### Maximum atomic spin moment and density of states near the Fermi level of point defects in crystals that contain iron

This table reports calculated maximum atomic spin moment and density of states near the Fermi level for 6 point defects in crystals that contain iron. The calculations used HSE06 in the unnamed code. The calculations used structures previously relaxed with r2SCAN.

```
crystal       crystal structure                                      defect  max. spin moment of an atom (μB)  DOS within 0.4 eV of the Fermi level (states/eV per atom)
Fe6Ge2B                   P-62m                  Si-doped, cell of 27 atoms                               2.8                                                        0.3
Sr2Fe2Se2OF2             I4/mmm                Fe vacancy, cell of 35 atoms                               3.9                                                        0.0
Ba3FeBi2O9                P-3m1  O vacancy (next to 2 Bi), cell of 29 atoms                               3.9                                                        0.1
FeGe2                    I4/mcm                  Sb-doped, cell of 24 atoms                               2.6                                                        0.2
Fe                          fcc                  Zn-doped, cell of 27 atoms                               3.1                                                        0.5
FeNi3                Cu3Au type                  Na-doped, cell of 32 atoms                               3.5                                                        0.2
```

A larger maximum atomic spin moment generally goes with a lower density of states near the Fermi level in this set. Comparing Zn-doped Fe with Sb-doped FeGe2 gives a counterexample. The maximum atomic spin moment of Zn-doped Fe (3.1 μB) exceeds that of Sb-doped FeGe2 (2.6 μB), while the density of states near the Fermi level of Zn-doped Fe (0.5 states/eV per atom) is higher than that of Sb-doped FeGe2 (0.2 states/eV per atom). The density of states near the Fermi level ranges from 0.0 states/eV per atom for the Fe vacancy in Sr2Fe2Se2OF2 to 0.5 states/eV per atom for Zn-doped Fe.